**Work function, mean nearest-neighbour distance and net spin moment per atom of films with (110) faces that contain cobalt**

The table below lists work function, mean nearest-neighbour distance and net spin moment per atom for 10 films with (110) faces that contain cobalt, calculated with PBE in VASP.

```
crystal,crystal structure,film,work function (eV),mean nearest-neighbour distance (Å),net moment per atom (μB)
HfCo(110),CsCl type,8.9 Å,3.927,2.5978,0.01
FeCo2Pd(110),P4mm,5.6 Å,4.675,2.4496,1.71
Al2CoNi(110),P4/mmm,8.2 Å,4.795,2.4391,0.05
FeCo(110),CsCl type,12.1 Å,4.822,2.4266,2.25
CoNiCu(110),I4mm,7.1 Å,4.644,2.4227,0.78
CoSi(110),CsCl type,9.8 Å,4.838,2.3506,0.22
ScHfCo2(110),Heusler,8.9 Å,3.977,2.5938,0.03
ZnFeCo2(110),P4/mmm,4.0 Å,4.460,2.4122,1.45
CoNiSi2(110),Pmm2,6.6 Å,4.813,2.3121,0.01
Fe2CoPd(110),P4/mmm,7.8 Å,4.614,2.4589,1.99
```

HfCo(110) has the largest mean nearest-neighbour distance, 2.5978 Å, and CoNiSi2(110) the smallest, 2.3121 Å. Mean nearest-neighbour distance and work function tend to move in opposite directions: where mean nearest-neighbour distance is larger, work function is usually smaller. FeCo2Pd(110) and ZnFeCo2(110) run against this tendency. FeCo2Pd(110) has the larger mean nearest-neighbour distance, 2.4496 Å against 2.4122 Å, yet its work function is larger: 4.675 eV against 4.460 eV. Another exception: Al2CoNi(110) has a larger mean nearest-neighbour distance than CoNiCu(110) (2.4391 Å versus 2.4227 Å), while its work function is larger (4.795 eV versus 4.644 eV).